Table of density of states near the Fermi level and work function: films with (001) faces

The density of states near the Fermi level and work function of 8 films with (001) faces were computed with PySCF, using LDA, and are shown in the following table. The crystal structures had been relaxed with PBEsol before these calculations.

| crystal | crystal structure | film | DOS within 0.2 eV of the Fermi level (states/eV per atom) | work function (eV) |
|---|---|---|---|---|
| Co(001) | – | 10 Å, Co at the surface | 1.17 | 4.51 |
| Hf2Au(001) | I4/mmm | 17.3 Å | 1.15 | 4.44 |
| Ta(001) | bcc | 9.8 Å | 0.82 | 4.22 |
| HfN(001) | rock salt | 4.5 Å | 0.43 | 3.12 |
| WSi2(001) | I4/mmm | 15.6 Å | 0.42 | 4.70 |
| W2MoSi6(001) | Fmmm | 13.6 Å | 0.41 | 4.76 |
| PdSe2(001) | Pa-3 | 6.3 Å | 0.28 | 5.14 |
| HfC(001) | rock salt | 6.9 Å | 0.17 | 4.70 |

If one sorts the crystals by density of states near the Fermi level, the work function mostly moves the other way: a higher density of states near the Fermi level tends to come with a smaller work function. One exception is Co(001). Its density of states near the Fermi level is higher than that of HfN(001) (1.17 states/eV per atom against 0.43 states/eV per atom), and still its work function, at 4.51 eV, is larger than that of HfN(001), at 3.12 eV. The density of states near the Fermi level ranges from 0.17 states/eV per atom for HfC(001) to 1.17 states/eV per atom for Co(001).